The table lists the mean nearest-neighbour distance and density of states near the Fermi level of 17 crystals of two elements. All values were calculated with PBEsol in VASP.

```
crystal,mean nearest-neighbour distance (Å),DOS within 0.2 eV of the Fermi level (states/eV per atom)
NbMo (Imm2),2.73,0.6
SnC (R3m),2.18,0.1
InSn3 (Cu3Au type),3.34,0.5
Mo2C (Pnnm),2.09,0.6
Li2Eu (cubic Laves),3.22,0.9
RuW3 (Pm-3n),2.55,1.0
Ga2Re (P6_3/mmc),2.49,0.3
Co3Cu (Pmmm),2.42,1.1
Li2La (P6/mmm),3.10,1.0
TaIr3 (Cu3Au type),2.75,0.4
V2S5 (I4/mmm),2.18,0.7
TiW (P3m1),2.75,1.3
AgSn2 (I4/mmm),3.01,0.4
Al3Cu2 (P-3m1),2.46,0.3
HfBr2 (fluorite),2.82,1.5
CaPd (CsCl type),3.01,0.4
WMo3 (Immm),2.71,0.6
```

InSn3 has the largest mean nearest-neighbour distance in the table, at 3.34 Å. Mo2C has the smallest, at 2.09 Å. Knowing the density of states near the Fermi level of a crystal here says little about its mean nearest-neighbour distance.